The following table holds calculated effective hole mass and band gap for 11 crystals that contain fluorine. The calculations used LDA and were run in FLEUR. Relaxation of the crystal structures had been done with PBEsol before the present calculations.

```
crystal          structure  hole mass (mₑ)  band gap (eV)
CdF2              fluorite            2.74            2.8
CaF2              fluorite            1.89            7.0
CsF              rock salt            1.79            5.2
PbF2                  Pnma            1.62            4.2
Li4Cl3F              Pm-3m            1.48            5.6
BaBrF               P4/nmm            1.02            4.6
Ba2IBrF2              P4mm            1.00            4.1
K2HgF4              I4/mmm            0.84            1.7
BaCdAsF             P4/nmm            0.34            0.8
KPbF3     cubic perovskite            0.32            2.6
KSnF3     cubic perovskite            0.21            1.5
```

Of the crystals in the table, CdF2 has the largest effective hole mass, 2.74 mₑ, and KSnF3 the smallest effective hole mass, 0.21 mₑ. Crystals with a larger effective hole mass tend to have a larger band gap as well, though not without exception. CdF2 and Li4Cl3F go against this tendency: CdF2 has the larger effective hole mass of the two (2.74 mₑ against 1.48 mₑ), yet its band gap, 2.8 eV, is smaller than that of Li4Cl3F, 5.6 eV. Among the crystals, 3 contain potassium. Their effective hole masses average 0.46 mₑ, those of the others 1.49 mₑ.

Measured band gaps usually exceed those calculated with LDA.